Here we look at 16 crystals that contain oxygen. The table shows their density, mean nearest-neighbour distance and formation energy. We calculated these values with MACE-MPA-0, using MACE. The mean atomic mass was not computed by the program. It is simply worked out from the formula.

| crystal | structure | density (g/cm³) | mean nearest-neighbour distance (Å) | mean atomic mass (u) | formation energy (eV/atom) |
|---|---|---|---|---|---|
| Tl2CO | P3m1 | 9.62 | 2.285 | 109.2 | 0.43 |
| HfO2 | P4_2/mnm | 9.15 | 2.097 | 70.2 | −3.71 |
| ZrHf2Pb3O9 | Amm2 | 9.06 | 2.120 | 80.9 | −2.68 |
| Bi4PBrO4 | C2/m | 8.20 | 2.412 | 101.1 | −0.99 |
| HfCd2O4 | Pbam | 8.15 | 2.144 | 66.8 | −2.21 |
| Hf2Ag2O5 | P4/mmm | 8.04 | 2.185 | 72.5 | −2.29 |
| Hf2NbSiO8 | Cmm2 | 7.39 | 1.921 | 50.5 | −3.11 |
| CaLi2Ta2O7 | I4/mmm | 6.00 | 2.047 | 44.0 | −2.94 |
| LaSbO4 | Pbcn | 5.84 | 2.065 | 54.1 | −2.58 |
| Zr6TiGeO16 | C2 | 5.55 | 1.977 | 38.5 | −3.26 |
| Zr3TiO8 | P-43m | 5.49 | 2.024 | 37.5 | −3.41 |
| Sr3Zr2RuO9 | P-3m1 | 5.47 | 2.205 | 46.0 | −2.88 |
| MgZnO2 | C2/m | 5.10 | 2.130 | 30.4 | −2.13 |
| Li4Ti2SiGeO10 | P-4m2 | 3.25 | 1.794 | 21.3 | −2.67 |
| LiPO3 | R-3c | 2.54 | 1.635 | 17.2 | −2.17 |
| Na2SO4 | Fddd | 2.53 | 1.747 | 20.3 | −1.97 |

Let us start with the mean nearest-neighbour distance. Bi4PBrO4 has the largest mean nearest-neighbour distance in the table, at 2.412 Å. LiPO3 has the smallest, at 1.635 Å. Now compare the mean atomic mass with the mean nearest-neighbour distance. Crystals with a higher mean atomic mass mostly have a larger mean nearest-neighbour distance as well. This is a tendency, not a strict rule. Not every crystal follows this trend. Compare Hf2NbSiO8 with MgZnO2. Hf2NbSiO8 has the higher mean atomic mass of the two, 50.5 u against 30.4 u. Yet its mean nearest-neighbour distance is smaller, 1.921 Å against 2.130 Å.

Calculations like these cannot tell us whether every one of these crystals can be made. Some of them exist only on paper.